# Net spin moment per atom and mean nearest-neighbour distance in crystals of two elements

For 8 crystals of two elements, net spin moment per atom and mean nearest-neighbour distance were calculated with r2SCAN+rVV10, using the unnamed code. The table gives the results.

| crystal | net moment per atom (μB) | mean nearest-neighbour distance (Å) |
|---|---|---|
| Fe7Cu (Fm-3m) | 2.42 | 2.559 |
| FeNi (CsCl type) | 1.92 | 2.454 |
| HfFe3 (R-3m) | 1.58 | 2.515 |
| CrF2 (P2_1/c) | 1.33 | 1.968 |
| CrCl3 (P3_212) | 0.75 | 2.344 |
| TiCo (P4/nmm) | 0.63 | 2.536 |
| CoPd8 (I4/mmm) | 0.56 | 2.693 |
| CrN (I4/mmm) | 0.00 | 2.062 |

Here the mean nearest-neighbour distance varies without a clear connection to the net spin moment per atom. The mean nearest-neighbour distance ranges from 1.968 Å for CrF2 to 2.693 Å for CoPd8.